Crystals of space group P31m that contain antimony: longitudinal speed of sound and lattice parameter a

This table gives calculated longitudinal speed of sound and lattice parameter a for 6 crystals of space group P31m that contain antimony. The method is PET-MAD-S 1.6, and the calculations were done in UPET.

| crystal | longitudinal speed of sound (km/s) | a (Å) |
|---|---|---|
| Al6SbAs3P2 | 5.96 | 6.9595 |
| Ga6SbAs5 | 4.61 | 7.0133 |
| Al6Sb2As3P | 5.47 | 7.1002 |
| Ga5SbAs6 | 3.74 | 7.1675 |
| Al5GaSb6 | 4.48 | 7.5450 |
| Al3Ga2InSb6 | 4.17 | 7.5985 |

Where the lattice parameter a is larger, the longitudinal speed of sound is mostly lower. Al6Sb2As3P and Ga6SbAs5 go against this. Although Al6Sb2As3P has the larger lattice parameter a of the two (7.1002 Å and 7.0133 Å), its longitudinal speed of sound of 5.47 km/s is higher than the 4.61 km/s of Ga6SbAs5. At one end of the lattice parameter a column stands Al3Ga2InSb6 with 7.5985 Å. At the other end stands Al6SbAs3P2 with 6.9595 Å.